### Exercise: comparing mean nearest-neighbour distance and surface energy across films that contain tungsten

Here are 9 films that contain tungsten together with their mean nearest-neighbour distance and surface energy. These values are calculated, not measured: the method is SevenNet-l3i5, and the program is SevenNet.

```
crystal         crystal structure    film  mean nearest-neighbour distance (Å)  surface energy (J/m²)
Ti2NbWO8(001)                Immm  10.2 Å                                1.931                  0.607
TiW6(110)                    C2/m   8.6 Å                                2.507                  4.011
TaWSi4(010)                  Cmmm  16.0 Å                                2.666                  1.483
WMoSi3Ge(010)                Amm2   4.6 Å                                2.609                  1.249
WMo2(010)                    Fmmm   6.7 Å                                2.673                  2.576
TiAl4W(010)                  Amm2   3.8 Å                                2.646                  1.806
HfW5N6(10-10)               P-31m  13.0 Å                                2.136                  2.018
TiW2(100)                    Fmmm   4.8 Å                                2.614                  3.853
Ni3W2Si(10-10)           P6_3/mmc   4.1 Å                                2.381                  3.090
```

The surface energy and the mean nearest-neighbour distance do not seem to follow each other here in any clear way. Of all the crystals listed, WMo2(010) has the largest mean nearest-neighbour distance, 2.673 Å, while Ti2NbWO8(001) has the smallest, 1.931 Å.